**Results for crystals of space group P-3m1: shear modulus, elastic constant C12 and elastic constant C11**

This table collects calculated shear modulus, elastic constant C12 and elastic constant C11 for 17 crystals of space group P-3m1. The calculations used PBEsol and were carried out in the unnamed plane-wave code.

| crystal | shear modulus (GPa) | C12 (GPa) | C11 (GPa) |
|---|---|---|---|
| Ti3Al2Mo | 70.1 | 113.75 | 257.38 |
| Ta2MoC3 | 210.7 | 186.16 | 610.48 |
| Hf2NbCN2 | 185.9 | 146.51 | 523.17 |
| Ta2NbGe3 | 67.7 | 91.66 | 252.34 |
| Ti3Mo3C2N4 | 160.5 | 175.03 | 496.46 |
| V3MoC2 | 140.3 | 119.31 | 491.33 |
| ZnIn2Ni | 24.1 | 52.28 | 107.48 |
| TaMo2C2N | 149.7 | 208.56 | 587.26 |
| ZrSi2N3 | 165.4 | 202.32 | 519.42 |
| Nb2N3 | 164.0 | 197.84 | 506.08 |
| CuAg5Sn6 | 21.3 | 78.65 | 95.96 |
| Ba5Ta2Nb2O15 | 64.2 | 82.38 | 243.05 |
| Ge3C | 47.7 | 49.79 | 127.22 |
| SiC5 | 298.8 | 106.97 | 714.50 |
| CoCuSn2 | 47.7 | 97.14 | 161.16 |
| Nb3Mo3C2N4 | 208.7 | 187.95 | 544.50 |
| Y2InN3 | 95.7 | 105.81 | 328.13 |

The shear modulus ranges from 21.3 GPa for CuAg5Sn6 to 298.8 GPa for SiC5. There is a positive tendency: where the elastic constant C11 is higher, the shear modulus is usually higher. TaMo2C2N is an exception to this: its elastic constant C11 is higher than that of ZrSi2N3 (587.26 GPa against 519.42 GPa), yet its shear modulus is lower (149.7 GPa against 165.4 GPa). Averaged over the 8 crystals that contain carbon, the shear modulus is 175.3 GPa. For the rest of the table the mean is 80.0 GPa.